Listed below are 7 crystals that contain palladium, each with its linear thermal expansion coefficient at 300 K, density and entropy at 298 K as calculated with PET-OMAD-S in UPET.

| crystal | structure | linear thermal expansion at 300 K (×10⁻⁶/K) | density (g/cm³) | entropy at 298 K (J/(K·mol of atoms)) |
|---|---|---|---|---|
| TiPdGe | half-Heusler | 9 | 7.4 | 30.33 |
| PdPtAs4 | P2_1/c | 9 | 9.3 | 30.75 |
| CaPd2P2 | Fmmm | 15 | 6.4 | 31.25 |
| PdRh3 | Cu3Au type | 9 | 12.5 | 31.71 |
| PdSbS | P2_13 | 10 | 7.4 | 33.76 |
| CsRbPdC2 | P3m1 | 20 | 4.3 | 37.29 |
| CaPd2Ge2 | I4/mmm | 17 | 7.2 | 37.60 |

As a rule, the linear thermal expansion coefficient at 300 K tends to be smaller where the density is higher. One exception is CaPd2Ge2: its density is higher than that of CaPd2P2 (7.2 g/cm³ against 6.4 g/cm³), yet its linear thermal expansion coefficient at 300 K, 17 ×10⁻⁶/K, is larger than that of CaPd2P2, 15 ×10⁻⁶/K. Of the crystals listed, PdRh3 has the highest density, 12.5 g/cm³, and CsRbPdC2 the lowest, 4.3 g/cm³.